Computed maximum atomic spin moment, distance to the site's neighbours and maximum gap near the Fermi level for point defects in crystals that contain oxygen

Calculations with PBEsol in VASP 6.6.1 provided the maximum atomic spin moment, distance to the site's neighbours and maximum gap near the Fermi level of 6 point defects in crystals that contain oxygen, which are listed in the table below.

| crystal | crystal structure | defect | max. spin moment of an atom (μB) | mean distance to neighbours (Å) | max. gap near the Fermi level (eV) |
|---|---|---|---|---|---|
| TiO2 | P6_222 | 16.7% Br | 0.36 | 2.51 | 3.3 |
| LaBiO3 | R3c | Pb-doped, cell of 30 atoms | 0.21 | 2.39 | 2.5 |
| SrHfO3 | Cmcm | 8.33% N | 0.46 | 2.12 | 2.7 |
| MnGeO3 | R-3 | Sn-doped, cell of 40 atoms | 4.39 | 2.07 | 0.8 |
| Si3GeO8 | Immm | Fe-doped, cell of 36 atoms | 1.57 | 1.86 | 0.8 |
| GeO2 | P3_121 | B-doped, cell of 27 atoms | 0.20 | 1.47 | 3.1 |

- In general, a larger maximum atomic spin moment goes with a smaller maximum gap near the Fermi level, although the trend is not strict.
- One counterexample is TiO2 with 16.7% Br, whose maximum atomic spin moment of 0.36 μB is larger than that of Pb-doped LaBiO3 (0.21 μB). Its maximum gap near the Fermi level of 3.3 eV is nevertheless larger than the 2.5 eV found for Pb-doped LaBiO3.
- The largest maximum atomic spin moment in the table belongs to Sn-doped MnGeO3 (4.39 μB), the smallest to B-doped GeO2 (0.20 μB).
- The 3 crystals that contain germanium have a mean maximum atomic spin moment of 2.05 μB, while the others average 0.34 μB.